# Calculated mean nearest-neighbour distance and surface energy of films that contain aluminium

Calculated values of mean nearest-neighbour distance and surface energy are tabulated for 10 films that contain aluminium. The method is PET-OMAD-S and the program UPET.

```
crystal	crystal structure	film	mean nearest-neighbour distance (Å)	surface energy (J/m²)
VAl(11-20)	WC type	8.2 Å	2.5361	2.045
TiAlCoRh(110)	P4mm	6.4 Å	2.4734	1.851
Al2O3(001)	C2/m	21.9 Å	1.7790	1.676
Al4CuPt(100)	I422	9.1 Å	2.5006	1.471
AlAg8(100)	I4/mmm	17.1 Å	2.7894	1.231
Al2CuAg(010)	Cm	8.9 Å	2.5769	1.208
AlGa3InP5(11-20)	R3m	7.8 Å	2.3516	0.820
Al2CS(11-20)	R3m	3.5 Å	2.0025	0.791
Al3Ga2Sb3As2(010)	Cm	8.5 Å	2.5273	0.587
AlSb(10-10)	wurtzite	7.5 Å	2.6191	0.533
```

Across this table, the surface energy gives no clear guide to the mean nearest-neighbour distance. The extremes of mean nearest-neighbour distance are AlAg8(100) with 2.7894 Å and Al2O3(001) with 1.7790 Å.